Net spin moment per atom, formation energy, density and mean nearest-neighbour distance of crystals of four elements from calculation

For 6 crystals of four elements, the net spin moment per atom, formation energy, density and mean nearest-neighbour distance listed here were calculated with PBEsol, using GPAW.

| crystal | net moment per atom (μB) | formation energy (eV/atom) | density (g/cm³) | mean nearest-neighbour distance (Å) |
|---|---|---|---|---|
| La2TiBiO6 (R3) | 0.10 | -2.7542 | 6.7 | 2.1046 |
| LaFe2BiO6 (R32) | 0.61 | -1.8226 | 8.2 | 2.0370 |
| TaRuPb2O6 (P4/mmm) | 0.09 | -1.6546 | 10.3 | 2.1208 |
| Hf3Fe3GePb2 (P-6) | 0.51 | -0.1305 | 12.5 | 2.5816 |
| FeCoPdPt (Pmmm) | 1.38 | -0.0881 | 13.2 | 2.6391 |
| FeCoNiPd (Pmmm) | 1.38 | -0.0135 | 9.8 | 2.5314 |

Across the table, the mean nearest-neighbour distance is largest for FeCoPdPt (2.6391 Å) and smallest for LaFe2BiO6 (2.0370 Å). Broadly, the density and the mean nearest-neighbour distance move in the same direction: the higher the one, the larger the other, with some exceptions. Against this tendency, LaFe2BiO6 has a higher density than La2TiBiO6 (8.2 g/cm³ against 6.7 g/cm³) but a smaller mean nearest-neighbour distance (2.0370 Å against 2.1046 Å).